**Volumes per atom of crystals of space group Immm that contain silicon**

This entry lists 9 crystals of space group Immm that contain silicon together with their volumes per atom, which I obtained from PBE calculations in Quantum ESPRESSO. The column with mean atomic mass is taken from the formula, not from any calculation.

| crystal | mean atomic mass (u) | volume per atom (Å³) |
|---|---|---|
| SiGe3O8 | 31.2 | 9.32 |
| W2MoSi6 | 70.2 | 13.64 |
| Ta2SiGe | 115.7 | 16.43 |
| VW3Si8 | 68.9 | 13.47 |
| CoNi2Si6 | 38.3 | 13.08 |
| Co3Ni2Si10 | 38.3 | 12.95 |
| Ni2Ru3Si10 | 46.8 | 14.41 |
| Hf2SiGeO8 | 48.8 | 10.79 |
| Zr2SiGe | 70.8 | 18.90 |

- In this set the volume per atom is smallest for SiGe3O8 (9.32 Å³) and largest for Zr2SiGe (18.90 Å³).
- I see the mean atomic mass and the volume per atom rising together in most cases: a crystal with a higher mean atomic mass usually has a larger volume per atom.
- Compare VW3Si8 with Ni2Ru3Si10: the first has the higher mean atomic mass (68.9 u against 46.8 u) and still the smaller volume per atom (13.47 Å³ against 14.41 Å³).
- Hf2SiGeO8 and CoNi2Si6 likewise break the pattern. Of the two, Hf2SiGeO8 has the higher mean atomic mass, 48.8 u against 38.3 u for CoNi2Si6. Even so, the volume per atom I obtained for Hf2SiGeO8, 10.79 Å³, is smaller than the 13.08 Å³ of CoNi2Si6.
- W2MoSi6 and Zr2SiGe are almost equal in mean atomic mass, at 70.2 u and 70.8 u. Their volumes per atom, 13.64 Å³ and 18.90 Å³, are not.

I expect the PBE volumes here to be slightly larger than measured ones, and the densities correspondingly slightly too low.